Here we report the elastic constant C44, shear modulus and elastic constant C11 for 13 crystals that contain tellurium, all calculated with PBEsol using the unnamed code.

```
crystal       structure  C44 (GPa)  shear modulus (GPa)  C11 (GPa)
SrPtTeO6           P312       42.7                 46.0     218.71
ZnCu2GeTe4        I-42m       33.0                 24.0      77.14
MgTe          rock salt       30.5                 33.0      99.60
NbTe2         CdI2 type       24.1                 28.8     119.38
InAuTe2           I-42d       22.6                 15.9      63.02
MgTe          NiAs type       20.8                 23.3      81.62
GaInTe2          I4/mcm       20.6                 18.4      43.69
ZnTe          rock salt       17.8                 23.3     110.65
RbBiTe2        P6_3/mmc       17.2                 14.6      44.54
ZnCdHgTe3          P3m1       14.3                 16.0      67.65
HgCdTe2             R3m       12.2                 14.1      64.84
Hg3TeSeS           P3m1       12.1                 14.1      68.34
CuTe        zinc blende       11.9                  7.1      70.86
```

CuTe shows the lowest shear modulus (7.1 GPa), while SrPtTeO6 shows the highest (46.0 GPa). As a rule, though not without exceptions, the elastic constant C44 is higher where the shear modulus is higher. The tendency does not hold for ZnTe and InAuTe2. Although ZnTe has a higher shear modulus (23.3 GPa, against 15.9 GPa for InAuTe2), its elastic constant C44 of 17.8 GPa is lower than the 22.6 GPa of InAuTe2.